I calculated the minimum direct gap and effective electron mass of 12 crystals of space group R3m with PBE in CP2K. The results are in the table.

```
crystal     minimum direct gap (eV)  electron mass (mₑ)
RbLiTa2O6                      2.78               0.700
ScAlBi2                        0.50               0.051
Zr2Rh2BiSb                     1.46               1.853
Zn2Cd2HgS5                     0.58               0.094
Y4GaN5                         1.26               0.209
ZrC                            0.71               0.425
ZrTiGe2O6                      2.67               1.492
AlB3P2N2                       1.05               0.408
LiCuBrF                        0.61               0.363
Ca2ClF3                        5.84               0.550
Si3Sn2C5                       2.38               0.330
Al4InSb5                       0.64               0.054
```

On the whole, the effective electron mass is larger where the minimum direct gap is larger. Ca2ClF3 and Zr2Rh2BiSb go against this. The minimum direct gap of Ca2ClF3 is larger (5.84 eV against 1.46 eV), but its effective electron mass is smaller (0.550 mₑ against 1.853 mₑ). The minimum direct gap is largest for Ca2ClF3 (5.84 eV) and smallest for ScAlBi2 (0.50 eV).